The table below lists maximum gap near the Fermi level and change in volume per atom for 9 point defects in crystals that contain titanium. These are calculated values, obtained with PBE using GPAW.

| crystal | crystal structure | defect | max. gap near the Fermi level (eV) | change in volume (%) |
|---|---|---|---|---|
| TiPtGe | half-Heusler | Ni-doped, cell of 24 atoms | 0.884 | −1.821 |
| Ba2TiSnO6 | Fm-3m | In-doped, cell of 40 atoms | 2.694 | 1.184 |
| TiSi2SnO8 | Immm | B-doped, cell of 36 atoms | 1.526 | 2.573 |
| TiSi5C6 | P3m1 | Sc-doped, cell of 48 atoms | 1.109 | 0.923 |
| Sr2TiSnO6 | I4/m | V-doped, cell of 40 atoms | 1.833 | −0.269 |
| TiO2 | Pnma | Cl-doped, cell of 24 atoms | 2.840 | −0.098 |
| ZrHf2TiO8 | Pmm2 | 12.5% N | 0.819 | 1.401 |
| TiSiO4 | F-43m | 25% Al | 4.069 | 2.844 |
| SrTiO3 | cubic perovskite | Pb-doped, cell of 35 atoms | 1.871 | 0.301 |

At the top end of the change in volume per atom column sits TiSiO4 with 25% Al with 2.844 %. At the bottom end sits Ni-doped TiPtGe with −1.821 %. I could not see any consistent connection between the maximum gaps near the Fermi level and the changes in volume per atom in this set.